The table below gives the mean nearest-neighbour distance and density of 13 crystals of space group I4/mmm, calculated with MACE-MPA-0 in MACE. The mean atomic mass in the table is not a result of the calculations. It follows directly from the formula.

| crystal | mean atomic mass (u) | mean nearest-neighbour distance (Å) | density (g/cm³) |
|---|---|---|---|
| PdBi2 | 174.8 | 2.9992 | 11.4 |
| GeSn3Se4 | 93.1 | 2.9422 | 5.9 |
| Pt3W | 192.3 | 2.7972 | 20.6 |
| W2Mo | 154.5 | 2.7423 | 16.1 |
| LaAu2Ge2 | 135.6 | 2.7392 | 10.5 |
| La2BiO2 | 103.8 | 2.6365 | 7.3 |
| CsFe2As2 | 78.9 | 2.5960 | 5.9 |
| BaRu2P2 | 80.3 | 2.5599 | 6.6 |
| Sb2SeO2 | 70.9 | 2.4615 | 6.7 |
| Mg3Br4F2 | 47.8 | 2.2735 | 3.1 |
| Ba3Sn2O7 | 63.5 | 2.2650 | 6.6 |
| NiPb2N2 | 100.2 | 2.0246 | 9.9 |
| Ti2N2O | 27.9 | 1.9039 | 3.2 |

The mean nearest-neighbour distance is largest for PdBi2 and smallest for Ti2N2O, at 2.9992 Å and 1.9039 Å. There is a general tendency for the mean atomic mass to be higher where the mean nearest-neighbour distance is larger. An exception can be seen in GeSn3Se4, whose mean nearest-neighbour distance (2.9422 Å) is larger than that of LaAu2Ge2 (2.7392 Å), while its mean atomic mass (93.1 u) is lower than that of LaAu2Ge2 (135.6 u). Another exception is CsFe2As2, whose mean nearest-neighbour distance of 2.5960 Å is larger than that of NiPb2N2 (2.0246 Å), while its mean atomic mass (78.9 u) is nonetheless lower than the value for NiPb2N2 (100.2 u).